# Computed formation energy, net spin moment per atom, volume per atom and Fermi velocity of selected crystals of two elements

The table below lists the formation energy, net spin moment per atom, volume per atom and Fermi velocity of 9 crystals of two elements, all calculated with PBEsol in GPAW 26.7.0.

```
crystal   structure  formation energy (eV/atom)  net moment per atom (μB)  volume per atom (Å³)  mean Fermi velocity (×10⁵ m/s)
CeTe      CsCl type                       -1.22                      0.69                27.285                           1.017
CePt      CsCl type                       -0.83                      0.38                21.645                           1.804
AlCo         P4/nmm                       -0.24                      0.49                12.188                           2.668
CoNi3          C2/m                        0.00                      0.90                10.436                           2.644
CoAs       wurtzite                        0.03                      0.16                14.318                           2.134
Fe3Sn    Cu3Au type                        0.05                      1.63                13.170                           2.494
Mn3Zn        I4/mmm                        0.10                      0.53                11.813                           2.973
CoRu          P-3m1                        0.11                      0.68                12.052                           3.722
CoCu3         Fm-3m                        0.22                      0.34                11.233                           1.619
```

I could not find a clear connection between the net spin moment per atom and the Fermi velocity in these results. The net spin moment per atom is largest for Fe3Sn, at 1.63 μB, and smallest for CoAs, at 0.16 μB. With nearly equal net spin moment per atom, 0.69 μB for CeTe and 0.68 μB for CoRu, the two crystals still have a clearly different Fermi velocity, 1.017 ×10⁵ m/s and 3.722 ×10⁵ m/s.